Below are the band gaps of 16 crystals that contain selenium. We calculated them with TASK, using GPAW. Before these calculations, each crystal structure had been relaxed with PBE+D3(BJ). Bear in mind that the mean atomic mass is not a computed value. The formula fixes it.

```
crystal       structure  mean atomic mass (u)  band gap (eV)
SeCl4        P2_12_12_1                    44          2.856
Ga2SeS            P-6m2                    63          2.200
Ga4Se3S            P3m1                    68          2.087
Ga6TeSe3S2         P321                    71          2.032
SeBr4        P2_12_12_1                    80          2.017
Ga8Se7S            P3m1                    71          2.007
Al4Se3S3           P2/m                    44          1.745
InSe                R3m                    97          1.350
W2Se3S             P2/m                   106          1.139
W3MoSe8           P-6m2                   107          1.119
HfSe2         CdI2 type                   112          1.087
MoSeS            P6_3mc                    69          0.951
Bi2Se3             R-3m                   131          0.925
WMoSe2S2           P3m1                    84          0.911
Bi6Te4Se3S2          Cm                   138          0.854
Mo2TeSe3           P3m1                    93          0.851
```

The largest band gap belongs to SeCl4, with 2.856 eV. The smallest band gap belongs to Mo2TeSe3, with 0.851 eV. On the whole, a crystal with a larger band gap has a lower mean atomic mass. This is a tendency, not a law. InSe and MoSeS break the pattern. With 1.350 eV against 0.951 eV, InSe has the larger band gap. Its mean atomic mass of 97 u is higher than the 69 u of MoSeS. Compare Bi6Te4Se3S2 and Mo2TeSe3. The band gap is nearly equal, 0.854 eV against 0.851 eV, but the mean atomic mass is not: 138 u for Bi6Te4Se3S2, 93 u for Mo2TeSe3.